# Maximum shift of a host atom, maximum gap near the Fermi level and defect formation energy computed for a set of point defects in crystals that contain aluminium

Below are the maximum shift of a host atom, maximum gap near the Fermi level and defect formation energy of 7 point defects in crystals that contain aluminium. They were calculated with GPAW, using PBEsol.

<table>
<tr><th>crystal</th><th>crystal structure</th><th>defect</th><th>max. shift of a host atom (Å)</th><th>max. gap near the Fermi level (eV)</th><th>defect formation energy (eV)</th></tr>
<tr><td>Sc3Al2N5</td><td>C2/m</td><td>N vacancy (site 1 of 3), cell of 29 atoms</td><td>0.119</td><td>0.366</td><td>3.59</td></tr>
<tr><td>AlGaAg2Se4</td><td>I-4</td><td>Ag-on-Al antisite, cell of 32 atoms</td><td>0.145</td><td>0.476</td><td>2.92</td></tr>
<tr><td>Al2GaAs3</td><td>Imm2</td><td>Li interstitial, cell of 31 atoms</td><td>0.059</td><td>1.290</td><td>0.29</td></tr>
<tr><td>Al5Ga3Te4Se4</td><td>–</td><td>Al-on-Ga antisite (next to 1 Al and 3 Se), sheet, cell of 32 atoms</td><td>0.070</td><td>1.302</td><td>−0.13</td></tr>
<tr><td>AlInP2</td><td>P-4m2</td><td>In-on-Al antisite, cell of 32 atoms</td><td>0.138</td><td>1.502</td><td>0.72</td></tr>
<tr><td>NbAlO4</td><td>I-4m2</td><td>Nb-on-Al antisite, cell of 30 atoms</td><td>0.102</td><td>2.361</td><td>1.06</td></tr>
<tr><td>ScAl3O6</td><td>R3</td><td>Al vacancy (site 3 of 3), cell of 39 atoms</td><td>0.374</td><td>4.697</td><td>11.94</td></tr>
</table>

A higher defect formation energy generally went together with a larger maximum shift of a host atom. Against this tendency, the maximum shift of a host atom of the N vacancy in Sc3Al2N5 (0.119 Å) was smaller than that of the Ag-on-Al antisite in AlGaAg2Se4 (0.145 Å), even though its defect formation energy was higher (3.59 eV against 2.92 eV). The Al vacancy in ScAl3O6 had the largest maximum shift of a host atom in the table (0.374 Å), and the Li interstitial in Al2GaAs3 had the smallest maximum shift of a host atom (0.059 Å). Only neutral defects were considered, with energies for atoms exchanged with the pure elements.